This file holds density and volume per atom for 10 crystals that contain tellurium. The values come from BLYP+D4 calculations run in the unnamed code. Mean atomic mass comes from the chemical formula, not from the calculations.

| crystal | mean atomic mass (u) | density (g/cm³) | volume per atom (Å³) |
|---|---|---|---|
| PbTe (CsCl type) | 167.40 | 8.50 | 32.71 |
| MoTe2 (P6_3/mmc) | 117.05 | 7.71 | 25.20 |
| HgTe (zinc blende) | 164.09 | 7.56 | 36.04 |
| PbTe (rock salt) | 167.40 | 7.49 | 37.10 |
| InTe (rock salt) | 121.21 | 6.52 | 30.85 |
| SnTe (rock salt) | 123.16 | 6.28 | 32.58 |
| TiTe2 (CdI2 type) | 101.02 | 6.19 | 27.11 |
| CdTe (zinc blende) | 120.00 | 5.67 | 35.14 |
| BeTe (zinc blende) | 68.31 | 5.15 | 22.02 |
| MgTe (wurtzite) | 75.95 | 3.82 | 32.98 |

As a rule of thumb, a higher mean atomic mass comes with a higher density in this table. Some crystals do not follow it. One exception is SnTe. It has a higher mean atomic mass than MoTe2 (123.16 u against 117.05 u), but its density is lower (6.28 g/cm³ against 7.71 g/cm³).

Although its atoms weigh more, SnTe is less dense than MoTe2. Its volume per atom is larger, 32.58 Å³ against 25.20 Å³. Density depends only on mass and volume per atom, so this is the reason. Among these crystals, the density of PbTe (CsCl type) is highest, at 8.50 g/cm³. The density of MgTe is lowest, at 3.82 g/cm³.